A comparison of minimum direct gap, electron affinity and layer spacing among sheets that contain selenium

The minimum direct gap, electron affinity and layer spacing shown below for 11 sheets that contain selenium were calculated with rev-vdW-DF2, with every run done in Quantum ESPRESSO 7.5.

```
crystal,form,minimum direct gap (eV),electron affinity (eV),layer spacing (Å)
InSe,2 layers,1.500,4.2,4.751
ZrSeS,4 layers,1.194,5.5,5.967
Sn2SeS3,2 layers,0.856,5.5,5.991
ZrHfSe3S,3 layers,0.457,5.4,6.138
ZrSe2,2 layers,1.050,5.4,6.177
MoSe2,"parallel, Se over a hollow",1.456,4.2,6.554
WSe2,"parallel, Se over W",1.569,4.0,6.584
CdPSe3,2 layers,1.378,4.7,6.712
GaSe,2 layers,1.443,4.3,8.083
Bi2Se3,3 layers,0.399,5.4,9.650
Sc2Te2Se,2 layers,0.931,5.2,9.861
```

For the other crystals the mean electron affinity is 4.7 eV, whereas the 3 crystals that contain sulfur average 5.5 eV. In this set, a larger minimum direct gap generally comes with a smaller electron affinity, although the relation is not strict. Compare ZrSeS and ZrHfSe3S. The minimum direct gap of ZrSeS (1.194 eV) is larger than that of ZrHfSe3S (0.457 eV), but the electron affinity of ZrSeS (5.5 eV) is larger than that of ZrHfSe3S (5.4 eV).